This file covers 8 crystals that contain aluminium. Their volume per atom and band gap are results of calculations with AM05 in Quantum ESPRESSO, not measured values. With AM05, calculated band gaps tend to be smaller than the measured values. Users should be aware that some crystals in this set exist only on paper, and that calculations of this kind do not show whether every crystal can be made.

| crystal | structure | volume per atom (Å³) | band gap (eV) |
|---|---|---|---|
| CaZrAl2O6 | P4/mmm | 9.8 | 1.760 |
| SrZrAl2O6 | P4/mmm | 10.1 | 1.732 |
| Sc2AlInN4 | Pmmm | 10.9 | 0.802 |
| Al2Ni7Ge2 | P-6m2 | 11.9 | 0.000 |
| Al2NiAg | P-6m2 | 14.1 | 0.000 |
| Al2CuAu | P-3m1 | 16.4 | 0.000 |
| Al2Pt | antifluorite | 17.1 | 0.000 |
| AlGaIn2S6 | P-6m2 | 20.7 | 0.299 |

Across the table, the volume per atom mostly falls as the band gap rises, though not in every case. The tendency does not hold for AlGaIn2S6 and Al2Ni7Ge2. Although the band gap of AlGaIn2S6 is larger (0.299 eV compared with 0.000 eV), its volume per atom, 20.7 Å³, is larger than that of Al2Ni7Ge2, 11.9 Å³.